### Crystals that contain phosphorus and their calculated Debye temperature and longitudinal speed of sound

The table below lists the Debye temperature and longitudinal speed of sound of 11 crystals that contain phosphorus, as calculated with SevenNet-l3i5 in SevenNet.

| crystal | structure | elastic Debye temperature (K) | longitudinal speed of sound (km/s) |
|---|---|---|---|
| Al2Ga2PN3 | Pm | 523 | 6.905 |
| AlP | wurtzite | 508 | 7.782 |
| Al2AsP | R3m | 411 | 6.434 |
| TaWMoAsP2 | Cm | 350 | 5.159 |
| AlGa4SbP4 | Cm | 349 | 5.316 |
| Al2GaInSbP3 | P1 | 337 | 5.248 |
| AlIn5P6 | Cm | 337 | 5.165 |
| PtP2 | C2/c | 278 | 4.235 |
| BaSrCdP2 | Cmc2_1 | 230 | 3.869 |
| Th4AsP3Te4 | I-42m | 180 | 3.487 |
| AlIn3Bi2P2 | R3m | 154 | 3.147 |

Across the table, crystals with a higher Debye temperature mostly have a higher longitudinal speed of sound as well, although the link is not strict. One exception is TaWMoAsP2 compared with Al2GaInSbP3. Although the Debye temperature of TaWMoAsP2 is higher, at 350 K against 337 K, its longitudinal speed of sound of 5.159 km/s is lower than the 5.248 km/s of Al2GaInSbP3. For the 7 entries that contain aluminium, the Debye temperature averages 374 K, compared with 260 K for all other entries.